We used GPAW with LDA to calculate the mean nearest-neighbour distance and surface energy of 6 films with (0001) faces. The table shows the values.

```
crystal      crystal structure    film  mean nearest-neighbour distance (Å)  surface energy (J/m²)
Na3Bi(0001)           P6_3/mmc  19.2 Å                                3.086                    0.3
Bi(0001)                  R-3m  11.5 Å                                3.041                    0.4
Tl3Pb(0001)           P6_3/mmc   5.6 Å                                3.332                    0.4
Te(0001)                P3_121  15.9 Å                                2.824                    0.6
LuOF(0001)                R-3m   6.2 Å                                2.206                    1.3
TaSi2(0001)             P6_222   8.7 Å                                2.559                    2.7
```

Of all entries, Tl3Pb(0001) has the largest mean nearest-neighbour distance (3.332 Å). LuOF(0001) has the smallest (2.206 Å). Crystals with a higher surface energy mostly have a smaller mean nearest-neighbour distance. Tl3Pb(0001) and Na3Bi(0001) go against this tendency. The surface energy of Tl3Pb(0001) is higher (0.4 J/m² against 0.3 J/m²), yet its mean nearest-neighbour distance is larger (3.332 Å against 3.086 Å).